The table below lists the mean nearest-neighbour distance, Young's modulus and transverse speed of sound of 16 crystals that contain palladium, calculated with MACE-MPA-0 in MACE.

| crystal | structure | mean nearest-neighbour distance (Å) | Young's modulus (GPa) | transverse speed of sound (km/s) |
|---|---|---|---|---|
| CoPdSn4 | P4/mmm | 2.73 | 75 | 1.85 |
| PdPt3Bi7Sb | R3 | 2.79 | 70 | 1.46 |
| NiPdH4S2O10 | P-1 | 1.38 | 49 | 2.44 |
| FePd | WC type | 2.69 | 162 | 2.51 |
| ScFePd | Imma | 2.66 | 105 | 2.37 |
| MnFePd2 | Pmmm | 2.69 | 168 | 2.63 |
| FeNiPdPt | Pmmm | 2.66 | 218 | 2.57 |
| Eu3In4Pd4 | I-43m | 2.81 | 40 | 1.34 |
| Fe2Ni6Pd3Pt | Pmm2 | 2.57 | 208 | 2.73 |
| FeCo3Ni3Pd | P4mm | 2.51 | 235 | 3.16 |
| NiPdGe2 | P2_1/m | 2.42 | 113 | 2.23 |
| NiPdGe | Pmn2_1 | 2.46 | 72 | 1.64 |
| Y3Al3Ni2Pd | P-6 | 2.72 | 96 | 2.58 |
| FeCoPdPt | Pmmm | 2.68 | 241 | 2.73 |
| Ni2Pd | CdI2 type | 2.51 | 208 | 2.84 |
| PdPt3S4 | Fmmm | 2.34 | 74 | 1.74 |

Of the crystals in the table, FeCo3Ni3Pd has the highest transverse speed of sound, at 3.16 km/s, and Eu3In4Pd4 has the lowest, at 1.34 km/s. There is a broad tendency for the transverse speed of sound to follow the Young's modulus, so that a higher Young's modulus mostly comes with a higher transverse speed of sound. Not every pair follows it, however. For CoPdSn4 the Young's modulus is 75 GPa and for NiPdH4S2O10 it is 49 GPa, so CoPdSn4 has the higher Young's modulus, but its transverse speed of sound of 1.85 km/s is lower than the 2.44 km/s found for NiPdH4S2O10. FePd is also an exception when set beside Y3Al3Ni2Pd, because its Young's modulus of 162 GPa is higher than the 96 GPa of Y3Al3Ni2Pd while its transverse speed of sound of 2.51 km/s is lower than the 2.58 km/s of Y3Al3Ni2Pd. Taking only the 7 crystals that contain iron, the transverse speed of sound averages 2.67 km/s, whereas the others average 2.01 km/s.